The following table holds calculated values of the work function and surface energy for 12 films that contain copper. The calculations were done with PBEsol in VASP.

```
crystal           crystal structure    film  work function (eV)  surface energy (J/m²)
NiCuRu2(11-20)                 R-3m   7.8 Å                 4.6                   2.73
CuIr(110)                    P4/mmm   7.5 Å                 5.3                   2.45
CoCu(11-20)                    R-3m   6.2 Å                 4.6                   2.31
Cu2Pt(010)                   P2_1/m   5.4 Å                 4.9                   2.08
Hf2NiCu(010)                   Amm2   8.1 Å                 3.7                   2.07
CoCuSi2(100)                 Pmn2_1   6.8 Å                 4.8                   1.99
Al2NiCu(110)                 P4/mmm  10.2 Å                 4.7                   1.50
Al5NiCu2Ag2(010)                 Cm   4.1 Å                 4.5                   1.35
Cu2AgSn(001)                   Cmcm   6.6 Å                 4.6                   1.00
Cu2Sb(100)                   P4/nmm   9.9 Å                 4.6                   0.98
Li2CuO2(010)                   Immm   5.5 Å                 3.3                   0.70
CuTe(110)                 rock salt   3.8 Å                 5.0                   0.64
```

Of all crystals listed, NiCuRu2(11-20) has the highest surface energy, at 2.73 J/m², and CuTe(110) the lowest, at 0.64 J/m². In this table, the work function does not follow the surface energy in any clear way. Similar values of surface energy, 2.08 J/m² for Cu2Pt(010) and 2.07 J/m² for Hf2NiCu(010), go here with clearly different work functions: 4.9 eV and 3.7 eV.